# Elastic constant C11 and elastic constant C13 for a set of crystals of space group R3

Given: the elastic constant C11 and elastic constant C13 of 9 crystals of space group R3, as calculated with PBEsol in the unnamed code.

| crystal | C11 (GPa) | C13 (GPa) |
|---|---|---|
| SiBPN4 | 444.37 | 110 |
| MgHfAl2O6 | 370.53 | 95 |
| AlInO3 | 349.30 | 73 |
| Y2ScAlO6 | 308.48 | 111 |
| MgHf2ZnO6 | 296.06 | 91 |
| NaLiTa2O6 | 221.31 | 25 |
| Li2TaNbO6 | 213.84 | 76 |
| Li7NbO6 | 161.97 | 64 |
| LiTa2AgSe6 | 89.71 | 46 |

The elastic constant C11 ranges from 89.71 GPa for LiTa2AgSe6 to 444.37 GPa for SiBPN4. Where the elastic constant C13 is higher, the elastic constant C11 tends to be higher as well. Y2ScAlO6 and MgHfAl2O6 go against it. Although the elastic constant C13 of Y2ScAlO6 (111 GPa) is higher than that of MgHfAl2O6 (95 GPa), its elastic constant C11 (308.48 GPa) is lower than the 370.53 GPa of MgHfAl2O6.